Here are 6 crystals that contain yttrium with their transverse speed of sound, c-axis Drude plasma energy and basal-plane product of resistivity and mean free path. These values come from PBEsol calculations run in the unnamed code.

```
crystal           transverse speed of sound (km/s)  c-axis Drude plasma energy (eV)  basal-plane product of resistivity and mean free path (×10⁻¹⁶ Ω m²)
YNi2Si2 (I4/mmm)                              3.54                              5.9                                                               11.313
YGa2 (P6/mmm)                                 3.06                              4.3                                                               13.211
Y2Sc2O (P4/mmm)                               3.21                              3.7                                                               13.271
Y3Zn2Au (P4/mmm)                              2.19                              2.9                                                               13.962
Y3Zn2Ag (P4/mmm)                              2.31                              2.8                                                               16.074
Y3Mg2Zn (P-3m1)                               2.44                              2.6                                                               14.071
```

As a rough rule, crystals with a larger basal-plane product of resistivity and mean free path here tend to have a lower transverse speed of sound, though not in every case. For Y2Sc2O and YGa2, the basal-plane product of resistivity and mean free path is 13.271 ×10⁻¹⁶ Ω m² and 13.211 ×10⁻¹⁶ Ω m², and the transverse speed of sound is 3.21 km/s and 3.06 km/s. Here the crystal with the larger basal-plane product of resistivity and mean free path has the higher transverse speed of sound, against the tendency.